Here are 6 crystals that contain chlorine. Their isotopically pure lattice thermal conductivity at 300 K and bulk modulus were calculated with PBEsol in GPAW.

| crystal | structure | lattice thermal conductivity at 300 K, single isotopes (W/(m K)) | bulk modulus (GPa) |
|---|---|---|---|
| Cs2PtCl6 | Fm-3m | 1 | 12 |
| Sr2PCl | R-3m | 2 | 34 |
| Ca2PCl | R-3m | 2 | 39 |
| BaCl2 | fluorite | 3 | 34 |
| CaClF | P4/nmm | 3 | 60 |
| Ca3AsCl3 | Pm-3m | 4 | 41 |

The bulk modulus and the isotopically pure lattice thermal conductivity at 300 K tend to move together: higher bulk modulus, higher isotopically pure lattice thermal conductivity at 300 K. An exception: Ca2PCl has a higher bulk modulus than BaCl2 (39 GPa, 34 GPa), and still its isotopically pure lattice thermal conductivity at 300 K is lower (2 W/(m K), 3 W/(m K)). At 60 GPa, the bulk modulus of CaClF is the highest here. The bulk modulus of Cs2PtCl6, 12 GPa, is the lowest.